The table below gives the density of states near the Fermi level, change in volume per atom and distance to the site's neighbours of 14 point defects in crystals that contain platinum. All values were obtained from PBEsol calculations carried out in VASP.

\begin{tabular}{lrrrrr}
\hline
crystal & crystal structure & defect & DOS within 0.4 eV of the Fermi level (states/eV per atom) & change in volume (\%) & mean distance to neighbours (Å) \\
\hline
CoPtO2 & R-3m & Se-doped, cell of 28 atoms & 0.5 & 3.8 & 2.019 \\
PtTeSe & P2\_1/m & 25\% P & 0.3 & -4.6 & 2.419 \\
Ni2PtIrSi4 & Pm & 6.25\% As & 0.3 & 0.8 & 2.554 \\
FeNi4Pt & P3m1 & 25\% Li & 0.9 & 1.7 & 2.584 \\
Al3CuPt & P3m1 & Ni-doped, cell of 30 atoms & 0.2 & -0.7 & 2.616 \\
PdPt2IrSi4 & Pm & 6.25\% Ge & 0.2 & 0.6 & 2.616 \\
CuPt & R-3m & Zn-doped, cell of 32 atoms & 0.5 & -0.4 & 2.648 \\
PdPtTe2 & Pmmm & 12.5\% Ag & 0.2 & 1.1 & 2.713 \\
Ga3Pt5 & Cmmm & Zn-doped, cell of 32 atoms & 0.3 & -0.3 & 2.765 \\
TaPt3 & Pmmn & 4.17\% Zn & 0.5 & -0.2 & 2.773 \\
Al4CuPt & R-3m & Sn-doped, cell of 24 atoms & 0.3 & 1.8 & 2.816 \\
In7Pt3 & Im-3m & 7.14\% Hg & 0.3 & 0.1 & 2.828 \\
Mg3AlPt2 & Fd-3m & Au-doped, cell of 24 atoms & 0.4 & 0.9 & 2.844 \\
YPt5 & P6/mmm & Sc-doped, cell of 36 atoms & 0.7 & -0.4 & 3.282 \\
\hline
\end{tabular}

The change in volume per atom gives no useful indication of the density of states near the Fermi level for the crystals listed here. Of the crystals considered, Se-doped CoPtO2 has the largest change in volume per atom, at 3.8 %, whereas PtTeSe with 25% P, at -4.6 %, has the smallest.